On the net spin moments per atom of crystals of space group R3

The following table contains the net spin moments per atom of 7 crystals of space group R3. These values were obtained by calculation with r2SCAN, run in the unnamed code. The crystal structures had been relaxed with PBE before these calculations were made. The mean atomic mass was determined from the chemical formula and not from the calculations.

| crystal | mean atomic mass (u) | net moment per atom (μB) |
|---|---|---|
| VMn2AlO6 | 28.38 | 1.00 |
| VAlNi2O6 | 29.13 | 0.40 |
| VAlCo2O6 | 29.18 | 0.40 |
| CoNi3O6 | 33.10 | 0.30 |
| Mg2ZrVS6 | 38.31 | 0.10 |
| ZnCuSn2O6 | 46.23 | 0.10 |
| TiIn3O6 | 48.83 | 0.06 |

A smaller net spin moment per atom was usually found in the crystals whose mean atomic mass was higher. A mean net spin moment per atom of 0.60 μB was found for the 3 crystals that contain aluminium, against 0.14 μB for the rest. Of the crystals in the table, VMn2AlO6 had the largest net spin moment per atom, at 1.00 μB, and TiIn3O6 the smallest, at 0.06 μB.